**Electron affinity, surface energy, band gap and ionisation energy of films with (110) faces**

The table below gives the electron affinity, surface energy, band gap and ionisation energy of 9 films with (110) faces, calculated with PBE in VASP 6.6.1.

| crystal | crystal structure | film | electron affinity (eV) | surface energy (J/m²) | band gap (eV) | ionisation energy (eV) |
|---|---|---|---|---|---|---|
| Li3As(110) | Fm-3m | 19.5 Å | 2.7 | 0.7 | 1.19 | 3.934 |
| SrS(110) | rock salt | 8.6 Å | 2.0 | 0.8 | 2.22 | 4.209 |
| InN(110) | zinc blende | 14.3 Å | 4.9 | 1.3 | 0.29 | 5.166 |
| GaP(110) | zinc blende | 7.8 Å | 4.1 | 0.7 | 1.30 | 5.378 |
| ZnSe(110) | zinc blende | 16.2 Å | 4.1 | 0.3 | 1.53 | 5.677 |
| NbNO(110) | I4_1md | 9.7 Å | 4.6 | 1.3 | 1.68 | 6.286 |
| BN(110) | zinc blende | 9.0 Å | 4.3 | 2.8 | 2.30 | 6.649 |
| CsKSnCl6(110) | F-43m | 11.1 Å | 4.6 | 0.1 | 2.68 | 7.237 |
| NbBO4(110) | I4_1/amd | 4.4 Å | 5.3 | 1.2 | 2.50 | 7.836 |

As a rule, the ionisation energy is higher where the band gap is larger, though the trend is not strict. The trend does not hold for SrS(110) and GaP(110). Although SrS(110) has a larger band gap (2.22 eV versus 1.30 eV), its ionisation energy is lower, at 4.209 eV compared with 5.378 eV. Of all entries, Li3As(110) shows the lowest ionisation energy, 3.934 eV, while NbBO4(110) shows the highest, 7.836 eV.